Below are the Fermi velocities of 11 crystals that contain zirconium, as calculated using LDA in GPAW. The crystal structures were relaxed beforehand with PBEsol. Mean atomic masses are taken from the formulae rather than from the calculations.

```json
[
  {"crystal": "ZrTa2", "structure": "I4/mmm", "mean Fermi velocity (×10⁵ m/s)": 3.6, "mean atomic mass (u)": 151.0},
  {"crystal": "ZrPt", "structure": "Cmcm", "mean Fermi velocity (×10⁵ m/s)": 4.5, "mean atomic mass (u)": 143.2},
  {"crystal": "CeZr", "structure": "R-3m", "mean Fermi velocity (×10⁵ m/s)": 2.7, "mean atomic mass (u)": 115.7},
  {"crystal": "ZrAg", "structure": "P4/nmm", "mean Fermi velocity (×10⁵ m/s)": 4.8, "mean atomic mass (u)": 99.5},
  {"crystal": "Zr2Cd", "structure": "I4/mmm", "mean Fermi velocity (×10⁵ m/s)": 3.6, "mean atomic mass (u)": 98.3},
  {"crystal": "Zr2Ag", "structure": "I4/mmm", "mean Fermi velocity (×10⁵ m/s)": 4.1, "mean atomic mass (u)": 96.8},
  {"crystal": "ZrWSi2", "structure": "Pmmm", "mean Fermi velocity (×10⁵ m/s)": 5.4, "mean atomic mass (u)": 82.8},
  {"crystal": "Zr2Zn", "structure": "I4/mmm", "mean Fermi velocity (×10⁵ m/s)": 3.3, "mean atomic mass (u)": 82.6},
  {"crystal": "ZrCu", "structure": "CsCl type", "mean Fermi velocity (×10⁵ m/s)": 3.1, "mean atomic mass (u)": 77.4},
  {"crystal": "ZrWN2", "structure": "P-3m1", "mean Fermi velocity (×10⁵ m/s)": 4.0, "mean atomic mass (u)": 75.8},
  {"crystal": "ZrS2", "structure": "fluorite", "mean Fermi velocity (×10⁵ m/s)": 3.5, "mean atomic mass (u)": 51.8}
]
```

For this set of crystals, knowing the mean atomic mass gives little guide to the Fermi velocity. Although the mean atomic mass of ZrAg (99.5 u) is close to that of Zr2Cd (98.3 u), their Fermi velocities differ markedly: 4.8 ×10⁵ m/s against 3.6 ×10⁵ m/s. At the top of the range for Fermi velocity is ZrWSi2, with 5.4 ×10⁵ m/s. At the bottom is CeZr, with 2.7 ×10⁵ m/s.